PBE calculations in VASP gave the volume per atom and density of states near the Fermi level listed here for 9 crystals of space group P4/mmm.

```
crystal,volume per atom (Å³),DOS within 0.2 eV of the Fermi level (states/eV per atom)
LaTiAl2O6,10.311,0.203
Y2AlFeO6,10.462,0.250
RbRu2BiO6,12.560,0.494
TiAl5CoW,14.718,0.712
Al5CuW2,14.782,0.123
NdTiSO2,15.185,0.924
Al5W3,15.426,0.601
Ti2TaAlW4,16.252,1.203
La2CuSi,24.927,0.767
```

A tendency showed between volume per atom and density of states near the Fermi level: the two mostly rose together. Against this tendency, Al5CuW2 had a larger volume per atom than Y2AlFeO6 (14.782 Å³ and 10.462 Å³) but a lower density of states near the Fermi level (0.123 states/eV per atom and 0.250 states/eV per atom). The largest volume per atom was found for La2CuSi, at 24.927 Å³. The smallest volume per atom was that of LaTiAl2O6, at 10.311 Å³.